The table below lists the densities of states near the Fermi level of 9 crystals that contain rhenium, calculated with r2SCAN in VASP. Before these calculations, the structures had been relaxed with PBE+D3(BJ). The mean atomic mass needs no calculation of this kind, since it follows from the formula of each crystal.

| crystal | structure | mean atomic mass (u) | DOS within 0.2 eV of the Fermi level (states/eV per atom) |
|---|---|---|---|
| ReMoSe2S2 | P3m1 | 84.04 | 0.479 |
| ReMoSe2S2 | Pm | 84.04 | 0.440 |
| ReSnSe2S2 | P3m1 | 87.83 | 0.384 |
| ReMoTeS3 | P3m1 | 84.32 | 0.350 |
| ReTeS | P-3m1 | 115.29 | 0.666 |
| ReSeS | P-6m2 | 99.08 | 0.818 |
| ReSnS4 | P-6m2 | 72.19 | 0.344 |
| ReSnSe2S2 | P-6m2 | 87.83 | 0.504 |
| ReMoSe3S | P3m1 | 91.86 | 0.567 |

Of all the crystals here, ReSeS has the highest density of states near the Fermi level (0.818 states/eV per atom), while ReSnS4 has the lowest (0.344 states/eV per atom). Crystals with a higher density of states near the Fermi level mostly have a higher mean atomic mass as well. Compare ReMoSe2S2 (P3m1) and ReSnSe2S2 (P3m1): the density of states near the Fermi level is higher for ReMoSe2S2 (P3m1) (0.479 states/eV per atom, against 0.384 states/eV per atom), but the mean atomic mass is lower (84.04 u, against 87.83 u). On average, the density of states near the Fermi level is 0.411 states/eV per atom for the 3 crystals that contain tin and 0.553 states/eV per atom for the remaining ones.